This table holds calculated values of the ionisation energy, minimum direct gap and electron affinity for 7 films with (11-20) faces. All calculations used revPBE and were run in GPAW 26.7.0. The relaxation of the structures was carried out with r2SCAN, before the calculations reported here.

```
crystal	crystal structure	film	ionisation energy (eV)	minimum direct gap (eV)	electron affinity (eV)
MgCdS2(11-20)	R-3m	15.2 Å	5.02	0.99	4.03
GaAlAs2(11-20)	R3m	8.0 Å	5.10	1.59	3.95
MgCdSeS(11-20)	P3m1	12.5 Å	5.79	2.01	3.78
GeSnTeSe(11-20)	R3m	8.4 Å	4.56	1.05	3.70
CaGaGeH(11-20)	P3m1	8.3 Å	4.05	0.82	3.39
KYS2(11-20)	R-3m	6.1 Å	4.16	1.87	2.29
CaCN2(11-20)	R-3m	7.4 Å	4.43	3.25	1.41
```

As a rule, the ionisation energy tends to be higher where the electron affinity is larger. Against the tendency, the ionisation energy of MgCdS2(11-20) is lower than that of MgCdSeS(11-20) (5.02 eV against 5.79 eV), even though MgCdS2(11-20) has the larger electron affinity (4.03 eV against 3.78 eV). Of all entries, MgCdSeS(11-20) has the highest ionisation energy (5.79 eV), while CaGaGeH(11-20) has the lowest (4.05 eV).